The table below lists the surface energy relative to the bulk and H2, minimum direct gap and electron affinity of 10 films that contain germanium, calculated with PBE in Quantum ESPRESSO.

| crystal | crystal structure | film | surface energy against bulk and H2 (J/m²) | minimum direct gap (eV) | electron affinity (eV) |
|---|---|---|---|---|---|
| Si2GeSn3(010) | Imm2 | 4.3 Å, H-capped | 0.31 | 0.6 | 3.901 |
| Si7Ge(010) | Cmm2 | 9.5 Å, H-capped | 0.39 | 1.0 | 3.846 |
| GeSn(010) | Imm2 | 6.6 Å, H-capped | 0.40 | 0.9 | 3.832 |
| SiGeSn2(110) | C2/m | 6.1 Å, H-capped | 0.45 | 1.7 | 3.577 |
| Si2Ge(11-20) | P3m1 | 7.9 Å, H-capped | 0.15 | 1.3 | 3.427 |
| SiGe5(100) | I-4m2 | 6.1 Å, H-capped | 0.26 | 1.4 | 3.413 |
| Si5Ge(100) | Imm2 | 5.8 Å, H-capped | 0.13 | 1.5 | 3.365 |
| SiGe(110) | zinc blende | 5.9 Å, H-capped | 0.19 | 1.6 | 3.201 |
| Si3GeSn2(11-20) | P3m1 | 4.2 Å, H-capped | 0.18 | 2.0 | 3.111 |
| Si3Ge(11-20) | P3m1 | 3.9 Å, H-capped | 0.14 | 3.2 | 2.722 |

Si3Ge(11-20) shows the largest minimum direct gap in the table (3.2 eV), while the smallest belongs to Si2GeSn3(010) (0.6 eV). As a rule, though with some exceptions, the crystals with the larger minimum direct gaps have the smaller electron affinities. Not every pair follows the pattern. For SiGeSn2(110) and SiGe5(100), the minimum direct gaps are 1.7 eV and 1.4 eV, so SiGeSn2(110) has the larger minimum direct gap, yet the electron affinities are 3.577 eV and 3.413 eV, and the electron affinity of SiGeSn2(110) is the larger one.